### Crystals of space group I-42m that contain silicon: Young's modulus and lattice parameter a

All values in the table below are results of calculations with PET-OMat-S in UPET. They give the Young's modulus and lattice parameter a of 6 crystals of space group I-42m that contain silicon.

<table>
<tr><th>crystal</th><th>Young's modulus (GPa)</th><th>a (Å)</th></tr>
<tr><td>SiGe2C5</td><td>455.4</td><td>4.31</td></tr>
<tr><td>BeAl2SiP4</td><td>139.2</td><td>5.31</td></tr>
<tr><td>BeAl2SiAs4</td><td>115.3</td><td>5.55</td></tr>
<tr><td>La4Mn3FeSi4</td><td>67.4</td><td>5.73</td></tr>
<tr><td>BeAl2SiN4</td><td>344.4</td><td>4.25</td></tr>
<tr><td>La4MnFeCo2Si4</td><td>75.8</td><td>5.74</td></tr>
</table>

Crystals with a larger lattice parameter a tend to have a lower Young's modulus. The tendency does not hold for SiGe2C5 and BeAl2SiN4. With a lattice parameter a of 4.31 Å, SiGe2C5 exceeds BeAl2SiN4 (4.25 Å), but the Young's modulus of SiGe2C5, 455.4 GPa, is higher than that of BeAl2SiN4, 344.4 GPa.